Films with (001) faces that contain nitrogen: surface energy and mean nearest-neighbour distance

For 9 films with (001) faces that contain nitrogen, surface energy and mean nearest-neighbour distance were computed at the PBEsol level using Quantum ESPRESSO 7.5 and are summarized in the table.

```
crystal        crystal structure    film  surface energy (J/m²)  mean nearest-neighbour distance (Å)
Hf3C2N(001)                 Immm  14.6 Å                  4.283                                 2.23
Ti2N(001)                 rutile   4.5 Å                  2.929                                 1.95
Nb3CN2(001)                 Immm  18.8 Å                  2.112                                 2.15
ScN(001)               rock salt  20.1 Å                  1.347                                 2.21
Sc3Al2N5(001)               Immm  22.8 Å                  2.781                                 2.09
CsReN2F2(001)               C2/c   6.1 Å                  0.197                                 1.98
Nb2CrCN2(001)               Immm   4.6 Å                  2.312                                 2.10
Zr4HfN5(001)                I4/m   9.1 Å                  1.706                                 2.20
LiMgN(001)                  Pnma  10.0 Å                  1.842                                 2.01
```

Mean nearest-neighbour distance and surface energy show no systematic correlation here. The surface energy ranges from 0.197 J/m² for CsReN2F2(001) to 4.283 J/m² for Hf3C2N(001). Mean surface energy: 2.902 J/m² for the 3 crystals that contain carbon, 1.800 J/m² for the rest.